Computed density of states near the Fermi level, outward shift of the neighbours and maximum shift of a host atom across point defects in crystals that contain silicon

The table below lists density of states near the Fermi level, outward shift of the neighbours and maximum shift of a host atom for 13 point defects in crystals that contain silicon, all calculated at the PBEsol level with the unnamed plane-wave code.

```
crystal      crystal structure                                                                   defect  DOS within 0.4 eV of the Fermi level (states/eV per atom)  mean outward shift of neighbours (Å)  max. shift of a host atom (Å)
NbNiSi            half-Heusler                                      Ni-on-Nb antisite, cell of 24 atoms                                                      0.616                                  0.07                           0.13
Ti3NbSi4                  Pmmm              Nb-on-Ti antisite (next to 8 Si and 4 Ti), cell of 32 atoms                                                      0.603                                  0.02                           0.04
CoNi3SiGe3                  Pm  Si-on-Ni antisite (next to 2 Co, 4 Ge, 2 Ni and 2 Si), cell of 32 atoms                                                      0.365                                  0.05                           0.18
Ta2W2Si7Ge                  Cm                               Si vacancy (site 3 of 7), cell of 35 atoms                                                      0.315                                 −0.01                           0.10
CoNiIrSi6                 Imm2                                      Co-on-Ir antisite, cell of 36 atoms                                                      0.259                                 −0.11                           0.13
BaMg2Zn2Si3              P-4m2                                             Zn vacancy, cell of 31 atoms                                                      0.239                                  0.07                           0.18
Pd6Si2Ge                    P3                               Pd vacancy (4-fold site), cell of 26 atoms                                                      0.232                                 −0.08                           0.23
Si3GeSn                    R3m                               Si vacancy (site 5 of 6), cell of 29 atoms                                                      0.225                                 −0.23                           0.58
WSiGe                     C2/m                                      Si-on-Ge antisite, cell of 36 atoms                                                      0.195                                 −0.02                           0.03
Si9GeC4                     Cm                         C-on-Si antisite (site 9 of 9), cell of 42 atoms                                                      0.160                                 −0.37                           0.37
Si5C3                     P3m1                         C-on-Si antisite (site 5 of 5), cell of 32 atoms                                                      0.155                                 −0.23                           0.31
Si4C                      C2/m                         C-on-Si antisite (site 2 of 4), cell of 30 atoms                                                      0.118                                 −0.33                           0.43
Si2Ge7Sn                   R3m                                      Ge-on-Sn antisite, cell of 40 atoms                                                      0.062                                 −0.13                           0.15
```

With some exceptions, the crystals whose outward shift of the neighbours is larger also show a higher density of states near the Fermi level. Against this trend, the Ge-on-Sn antisite in Si2Ge7Sn has a larger outward shift of the neighbours than the C-on-Si antisite in Si9GeC4 (−0.13 Å and −0.37 Å), but its density of states near the Fermi level of 0.062 states/eV per atom is lower than the 0.160 states/eV per atom of the C-on-Si antisite in Si9GeC4. The 3 crystals that contain carbon have a mean outward shift of the neighbours of −0.31 Å, and the others one of −0.04 Å.